Here are the minimum optical phonon frequency, density, elastic constant C13 and bulk modulus I calculated for 12 crystals of four elements, using MACE-MPA-0 as implemented in MACE.

```json
[
  {"crystal": "VCuSO2", "structure": "P4/mmm", "min. optical phonon at Γ (cm⁻¹)": -209, "density (g/cm³)": 4.2, "C13 (GPa)": 29.3, "bulk modulus (GPa)": 112},
  {"crystal": "Sr2Au2AsP", "structure": "P-6m2", "min. optical phonon at Γ (cm⁻¹)": 53, "density (g/cm³)": 7.7, "C13 (GPa)": 29.8, "bulk modulus (GPa)": 56},
  {"crystal": "ScCu2PS2", "structure": "I4/mmm", "min. optical phonon at Γ (cm⁻¹)": 17, "density (g/cm³)": 4.0, "C13 (GPa)": 47.4, "bulk modulus (GPa)": 74},
  {"crystal": "MgHgC2O6", "structure": "R-3", "min. optical phonon at Γ (cm⁻¹)": 102, "density (g/cm³)": 5.2, "C13 (GPa)": 61.2, "bulk modulus (GPa)": 97},
  {"crystal": "TiNbAl3Co3", "structure": "R-3m", "min. optical phonon at Γ (cm⁻¹)": -68, "density (g/cm³)": 6.1, "C13 (GPa)": 78.1, "bulk modulus (GPa)": 140},
  {"crystal": "ZnIn2SnO6", "structure": "R3", "min. optical phonon at Γ (cm⁻¹)": 103, "density (g/cm³)": 6.8, "C13 (GPa)": 85.4, "bulk modulus (GPa)": 140},
  {"crystal": "ScRuBi2O6", "structure": "P4/mmm", "min. optical phonon at Γ (cm⁻¹)": -251, "density (g/cm³)": 8.3, "C13 (GPa)": 113.3, "bulk modulus (GPa)": 160},
  {"crystal": "HfCd2SnO6", "structure": "P4/m", "min. optical phonon at Γ (cm⁻¹)": -102, "density (g/cm³)": 8.0, "C13 (GPa)": 113.4, "bulk modulus (GPa)": 170},
  {"crystal": "NiPd2RuGe2", "structure": "P-6m2", "min. optical phonon at Γ (cm⁻¹)": 37, "density (g/cm³)": 10.2, "C13 (GPa)": 119.0, "bulk modulus (GPa)": 167},
  {"crystal": "CrAlMoC", "structure": "P6_3mc", "min. optical phonon at Γ (cm⁻¹)": 75, "density (g/cm³)": 6.4, "C13 (GPa)": 124.5, "bulk modulus (GPa)": 182},
  {"crystal": "TaNbAl2O8", "structure": "I-4m2", "min. optical phonon at Γ (cm⁻¹)": 125, "density (g/cm³)": 5.7, "C13 (GPa)": 138.2, "bulk modulus (GPa)": 227},
  {"crystal": "Co2PdRu2Si10", "structure": "R3m", "min. optical phonon at Γ (cm⁻¹)": 45, "density (g/cm³)": 5.4, "C13 (GPa)": 151.7, "bulk modulus (GPa)": 162}
]
```

TaNbAl2O8 comes out with the highest bulk modulus in the table (227 GPa), and Sr2Au2AsP with the lowest bulk modulus (56 GPa). The elastic constant C13 follows the bulk modulus fairly well, in the sense that crystals whose bulk modulus is higher mostly have a higher elastic constant C13 too. An example that does not follow the pattern is VCuSO2, whose bulk modulus of 112 GPa exceeds the 74 GPa of ScCu2PS2, while the elastic constant C13 of VCuSO2 (29.3 GPa) is lower than that of ScCu2PS2 (47.4 GPa). The mean bulk modulus is 183 GPa for the 3 crystals that contain aluminium and 126 GPa for all the others. In the phonon table, any negative frequency should be read as an imaginary one. Where one appears, the structure is not stable in this form.